Calculated minimum direct gap, ionisation energy and electron affinity of films with (010) faces

This table gives the minimum direct gap, ionisation energy and electron affinity of 10 films with (010) faces, as obtained from PBEsol calculations carried out in SIESTA. The geometries entering these calculations come from a prior relaxation with r2SCAN.

```json
[
  {"crystal": "AlGaAsP(010)", "crystal structure": "Cm", "film": "5.9 Å", "minimum direct gap (eV)": 0.39, "ionisation energy (eV)": 5.3, "electron affinity (eV)": 4.901},
  {"crystal": "ZrHfSe4(010)", "crystal structure": "P2_1/m", "film": "5.9 Å", "minimum direct gap (eV)": 0.61, "ionisation energy (eV)": 4.9, "electron affinity (eV)": 4.289},
  {"crystal": "AlGa2As3(010)", "crystal structure": "Imm2", "film": "18.1 Å", "minimum direct gap (eV)": 1.31, "ionisation energy (eV)": 5.0, "electron affinity (eV)": 4.136},
  {"crystal": "Al3AsPN(010)", "crystal structure": "Imm2", "film": "7.4 Å", "minimum direct gap (eV)": 0.70, "ionisation energy (eV)": 4.7, "electron affinity (eV)": 3.962},
  {"crystal": "ScInN2(010)", "crystal structure": "Pmc2_1", "film": "18.3 Å", "minimum direct gap (eV)": 1.67, "ionisation energy (eV)": 5.1, "electron affinity (eV)": 3.914},
  {"crystal": "AlGaIn2P4(010)", "crystal structure": "Cm", "film": "4.0 Å", "minimum direct gap (eV)": 2.15, "ionisation energy (eV)": 5.6, "electron affinity (eV)": 3.594},
  {"crystal": "Zn5TeSeS3(010)", "crystal structure": "Imm2", "film": "5.9 Å", "minimum direct gap (eV)": 1.74, "ionisation energy (eV)": 5.2, "electron affinity (eV)": 3.570},
  {"crystal": "SiO2(010)", "crystal structure": "Cc", "film": "4.4 Å", "minimum direct gap (eV)": 5.67, "ionisation energy (eV)": 8.4, "electron affinity (eV)": 2.725},
  {"crystal": "BaZnF4(010)", "crystal structure": "Cmc2_1", "film": "14.6 Å", "minimum direct gap (eV)": 4.92, "ionisation energy (eV)": 7.2, "electron affinity (eV)": 2.259},
  {"crystal": "BaSnS2(010)", "crystal structure": "P2_1/c", "film": "12.1 Å", "minimum direct gap (eV)": 1.96, "ionisation energy (eV)": 3.7, "electron affinity (eV)": 1.750}
]
```

Looking down the table, one sees that the minimum direct gap mostly runs opposite to the electron affinity: crystals with a larger electron affinity usually have a smaller minimum direct gap. SiO2(010) is an exception to this trend: its electron affinity is larger than that of BaSnS2(010) (2.725 eV against 1.750 eV), yet its minimum direct gap is larger (5.67 eV against 1.96 eV). Of all entries, SiO2(010) shows the largest minimum direct gap, at 5.67 eV, while AlGaAsP(010) shows the smallest minimum direct gap, at 0.39 eV. If the table is split into the 3 crystals that contain arsenic and the others, the mean minimum direct gap is 0.80 eV for the first group and 2.67 eV for the second.